VASP 6.6.1 calculations at the r2SCAN+rVV10 level provide the volume per atom and minimum direct gap listed here for 7 crystals of space group Pmn2_1.

| crystal | volume per atom (Å³) | minimum direct gap (eV) |
|---|---|---|
| CdSe4S | 32.041 | 0.9 |
| GeSnTe2 | 30.290 | 0.6 |
| GeSnSe2 | 25.319 | 1.1 |
| GeSnS2 | 22.622 | 1.4 |
| PbO | 18.698 | 2.2 |
| GeSnO2 | 17.526 | 2.3 |
| HfSnO4 | 12.207 | 3.1 |

Where the volume per atom is larger, the minimum direct gap tends to be smaller. Against the tendency, CdSe4S has a larger volume per atom than GeSnTe2 (32.041 Å³ against 30.290 Å³) and still a minimum direct gap that is larger, 0.9 eV against 0.6 eV. A mean minimum direct gap of 2.5 eV is found for the 3 crystals that contain oxygen, against 1.0 eV for the others.